Calculated band gaps of crystals that contain oxygen

The table lists the band gaps of 10 crystals that contain oxygen, calculated with TPSS in VASP 6.6.1. All structures were relaxed with PBE before these calculations. The mean atomic mass is not a calculated result but follows from the formula.

```
crystal	structure	mean atomic mass (u)	band gap (eV)
MgMoPb2O6	I4/m	63.1	1.5
La2AlRuO6	P4/mmm	50.2	0.0
Na3Ta2NbO9	P-3m1	44.5	2.1
NaTaO3	cubic perovskite	50.4	2.3
AlFeBi2O6	Fm-3m	59.7	0.0
ZrO2	fluorite	41.1	3.4
LiSbO2	Pmma	40.2	1.8
ZnCoO2	P3m1	39.1	0.0
V2AgSbO6	R3	42.8	0.0
K2TaNbO6	Fm-3m	44.8	1.8
```

La2AlRuO6 and NaTaO3 match closely in mean atomic mass (50.2 u, 50.4 u) but not in band gap (0.0 eV, 2.3 eV). No consistent relation between the mean atomic mass and the band gap is apparent here. For the 3 crystals that contain tantalum, the mean band gap is 2.1 eV. For the remaining crystals it is 1.0 eV.